Summary of minimum direct gaps for crystals of four elements

The following table gives minimum direct gaps for 14 crystals of four elements. These are calculated values, obtained with VASP 6.6.1 at the SCAN level. Relaxed structures from LDA served as the starting point for these calculations. The mean atomic mass is derived from the formula, not from the calculations.

| crystal | structure | mean atomic mass (u) | minimum direct gap (eV) |
|---|---|---|---|
| HgPbSeS | R3m | 130 | 0.878 |
| AlGa2In2As5 | Cm | 77 | 0.769 |
| Cs2InBiF6 | Fm-3m | 70 | 1.756 |
| TiSnPb2O6 | I4/m | 68 | 2.752 |
| Mg6ZnCdSe8 | Cmmm | 60 | 0.750 |
| La2Ti3Ag2O10 | I4/mmm | 47 | 2.326 |
| Sr2TiSnO6 | I4/m | 44 | 3.706 |
| Sr2NbAlO6 | P4/mmm | 39 | 1.418 |
| KLaTi2O6 | P4/mmm | 37 | 2.575 |
| Ca2TiSnO6 | I4/m | 34 | 3.826 |
| YAgS2O8 | Amm2 | 32 | 3.247 |
| ScGa2PO7 | Cm | 30 | 4.798 |
| YCuS2O8 | Amm2 | 29 | 2.897 |
| LiYS2O8 | Amm2 | 24 | 5.878 |

Of the crystals listed, LiYS2O8 has the largest minimum direct gap (5.878 eV) and Mg6ZnCdSe8 the smallest (0.750 eV). There is a general tendency for the minimum direct gap to be smaller where the mean atomic mass is higher. TiSnPb2O6 and Sr2NbAlO6 are an exception: the mean atomic mass of TiSnPb2O6 is higher (68 u against 39 u), but its minimum direct gap of 2.752 eV is larger than that of Sr2NbAlO6 (1.418 eV). Averaged over the 10 crystals that contain oxygen, the minimum direct gap is 3.342 eV. For the others the mean is 1.038 eV.